**Point defects in crystals that contain germanium: defect formation energy, outward shift of the neighbours and maximum shift of a host atom**

The table lists the defect formation energy, outward shift of the neighbours and maximum shift of a host atom of 13 point defects in crystals that contain germanium. All values were calculated with PBE in GPAW.

```
crystal   crystal structure                                                            defect  defect formation energy (eV)  mean outward shift of neighbours (Å)  max. shift of a host atom (Å)
SiGe3                  P3m1       Si-on-Ge antisite (next to 3 Ge and 1 Si), cell of 36 atoms                        -0.127                                   0.0                          0.048
Si3Ge5                   Cm                Si-on-Ge antisite (site 4 of 10), cell of 32 atoms                        -0.102                                   0.0                          0.047
AlGeAsSe             P4/mmm                                      Ge vacancy, cell of 31 atoms                        -0.005                                   0.0                          0.168
Si3GeSn2               P3m1                               Si-on-Ge antisite, cell of 24 atoms                         0.078                                   0.0                          0.048
Si5Ge                 P-3m1                 Ge-on-Si antisite (site 1 of 5), cell of 48 atoms                         0.088                                   0.0                          0.046
WSiGe                  Fmm2  Ge-on-Si antisite (next to 3 Ge, 2 Si and 5 W), cell of 27 atoms                         0.574                                   0.0                          0.033
SiGe6Sn3                R3m                        Sn vacancy (site 2 of 3), cell of 29 atoms                         1.794                                  -0.5                          0.497
Si4Ge11C                 Pm                        Si vacancy (site 1 of 4), cell of 31 atoms                         1.987                                  -0.2                          0.252
Ge2Sn                  P3m1                        Sn vacancy (site 2 of 2), cell of 23 atoms                         2.440                                  -0.3                          0.479
SiGe2                  P3m1                        Si vacancy (site 4 of 4), cell of 35 atoms                         2.447                                  -0.2                          0.327
MgGeP2                I-42d                                      Ge vacancy, cell of 31 atoms                         2.764                                  -0.7                          1.705
Si7Ge5                 P3m1                        Si vacancy (site 4 of 7), cell of 47 atoms                         2.969                                  -0.1                          0.442
SiGe                   C2/m                        Si vacancy (site 2 of 3), cell of 35 atoms                         3.143                                  -0.1                          0.455
```

Of all crystals listed, the Ge vacancy in MgGeP2 has the largest maximum shift of a host atom (1.705 Å). The Ge-on-Si antisite in WSiGe has the smallest maximum shift of a host atom (0.033 Å). The maximum shift of a host atom generally decreases with increasing outward shift of the neighbours. This holds for most, though not necessarily all, of the crystals. Compare the Si vacancy in Si7Ge5 with the Si vacancy in Si4Ge11C. The outward shift of the neighbours is -0.1 Å for the Si vacancy in Si7Ge5 and -0.2 Å for the Si vacancy in Si4Ge11C. The maximum shift of a host atom, however, is 0.442 Å for the Si vacancy in Si7Ge5 and 0.252 Å for the Si vacancy in Si4Ge11C, so that of the Si vacancy in Si7Ge5 is larger.

The defect energies refer to neutral defects. Atoms are taken from or given to the pure elements.